## Table of c-axis Drude plasma energy, elastic constant C12 and shear modulus for crystals that contain silicon

For 11 crystals that contain silicon we give the c-axis Drude plasma energy, elastic constant C12 and shear modulus. All values were computed with r2SCAN using the unnamed plane-wave code.

\begin{tabular}{lrrrr}
\hline
crystal & structure & c-axis Drude plasma energy (eV) & C12 (GPa) & shear modulus (GPa) \\
\hline
TaNbSi & P3m1 & 4.09 & 119.41 & 40.53 \\
NiRuSi4 & P4/mmm & 4.60 & 117.04 & 52.45 \\
ZrNbSi2 & R-3m & 3.32 & 76.59 & 59.34 \\
TaSiC2 & P-4m2 & 3.76 & 93.88 & 69.57 \\
TiPtRuSi2 & I-4m2 & 5.35 & 156.76 & 73.85 \\
RuSiGe & P4/nmm & 4.11 & 127.60 & 89.88 \\
HfPdRuSi2 & I-4m2 & 6.15 & 154.12 & 90.61 \\
HfPtRuSi2 & I-4m2 & 6.11 & 161.07 & 97.82 \\
HfNiRuSi2 & I-4m2 & 5.83 & 152.02 & 100.15 \\
VSiGe & P4/nmm & 3.92 & 153.71 & 121.11 \\
WSi2 & I4/mmm & 2.92 & 115.30 & 209.37 \\
\hline
\end{tabular}

The c-axis Drude plasma energy ranges from 2.92 eV for WSi2 to 6.15 eV for HfPdRuSi2. The c-axis Drude plasma energy and the elastic constant C12 tend to rise together. Compare NiRuSi4 with VSiGe: the c-axis Drude plasma energy is 4.60 eV and 3.92 eV respectively, so NiRuSi4 has the higher c-axis Drude plasma energy, yet its elastic constant C12 is lower (117.04 GPa against 153.71 GPa).